## Electron affinity, ionisation energy and band gap of films that contain aluminium

This table holds calculated electron affinity, ionisation energy and band gap for 13 films that contain aluminium. The method was PBEsol, and the program was SIESTA. Structures come from an earlier relaxation with PBE.

```
crystal            crystal structure    film  electron affinity (eV)  ionisation energy (eV)  band gap (eV)
AlGaO3(11-20)                    R-3   4.9 Å                   4.882                    6.79            1.9
AlCuS2(110)                    I-42d   5.7 Å                   4.577                    5.69            1.1
ScAl2P3(11-20)                 P-6m2   3.6 Å                   4.434                    4.96            0.5
ZnAlInO4(11-20)                  R3m   8.2 Å                   4.383                    6.03            1.6
Al3InSb2P2(010)                   Cm   8.4 Å                   3.993                    5.07            1.1
Al2PN(11-20)                     R3m   6.9 Å                   3.887                    5.21            1.3
Ga3AlN4(11-20)                  P3m1   6.4 Å                   3.866                    5.85            2.0
Al2GaIn2Sb5(100)                Imm2   9.1 Å                   3.731                    4.64            0.9
Ga3AlAs4(11-20)                 P3m1   4.1 Å                   3.610                    5.49            1.9
Al5P3N2(11-20)                   R3m   3.6 Å                   3.535                    5.50            2.0
Al2In3As4P(11-20)                R3m   4.2 Å                   3.506                    5.34            1.8
Al2O3(110)                      C2/m  11.4 Å                   3.419                    6.58            3.2
ScAlN2(110)                   P4/mmm   4.3 Å                   2.396                    3.56            1.2
```

Crystals with a higher ionisation energy mostly have a larger band gap as well. AlCuS2(110) and Al2In3As4P(11-20) go against this tendency. The ionisation energy of AlCuS2(110) is 5.69 eV and that of Al2In3As4P(11-20) is 5.34 eV, but the band gap of AlCuS2(110), 1.1 eV, is smaller than that of Al2In3As4P(11-20), 1.8 eV. Of all entries, Al2O3(110) has the largest band gap (3.2 eV) and ScAl2P3(11-20) the smallest (0.5 eV).